This memo reports the defect formation energy, density of states near the Fermi level, maximum shift of a host atom and maximum atomic spin moment of 10 point defects in crystals that contain cobalt. All values were calculated with PBEsol using VASP 6.6.1.

| crystal | crystal structure | defect | defect formation energy (eV) | DOS within 0.4 eV of the Fermi level (states/eV per atom) | max. shift of a host atom (Å) | max. spin moment of an atom (μB) |
|---|---|---|---|---|---|---|
| CoNiO3 | R-3 | Li interstitial, cell of 41 atoms | −1.73 | 0.508 | 0.157 | 0.857 |
| Al2CoNi | Pmma | Co-on-Ni antisite, cell of 32 atoms | 0.17 | 0.555 | 0.018 | 0.007 |
| CoNi3Si8 | I4/mmm | Co-on-Si antisite, cell of 24 atoms | 0.84 | 0.353 | 0.149 | 0.991 |
| Al2CoRh | P4/mmm | Co vacancy, cell of 31 atoms | 1.13 | 0.335 | 0.054 | 0.000 |
| MnBe2Co | Heusler | Mn vacancy, cell of 31 atoms | 1.45 | 0.527 | 0.186 | 2.791 |
| FeCo | CsCl type | Fe vacancy, cell of 31 atoms | 1.70 | 0.651 | 0.024 | 2.720 |
| Fe6CoPt | P4/mmm | Co vacancy, cell of 31 atoms | 1.88 | 0.799 | 0.065 | 2.753 |
| CeCoSi | P4/nmm | Co-on-Si antisite, cell of 24 atoms | 2.06 | 2.601 | 0.135 | 0.332 |
| CaCo2As2 | I4/mmm | As-on-Co antisite, cell of 25 atoms | 2.46 | 0.646 | 0.595 | 0.631 |
| LaCo2P2 | I4/mmm | P vacancy, cell of 24 atoms | 3.35 | 0.797 | 0.109 | 0.001 |

As a rule, though not without exceptions, the crystals with the higher density of states near the Fermi level are also those with the higher defect formation energy. This does not hold for the Li interstitial in CoNiO3 and the Co vacancy in Al2CoRh. The density of states near the Fermi level is 0.508 states/eV per atom for the Li interstitial in CoNiO3 and 0.335 states/eV per atom for the Co vacancy in Al2CoRh, whereas the defect formation energy is −1.73 eV for the Li interstitial in CoNiO3 and 1.13 eV for the Co vacancy in Al2CoRh, so that the defect formation energy of the Li interstitial in CoNiO3 is lower. A mean defect formation energy of −0.24 eV is obtained for the 3 crystals that contain nickel, against 2.00 eV for all others. At 3.35 eV, the defect formation energy of the P vacancy in LaCo2P2 is the highest in this set. That of the Li interstitial in CoNiO3, at −1.73 eV, is the lowest.

Defect energies are stated for neutral defects, with atoms exchanged with the pure elements.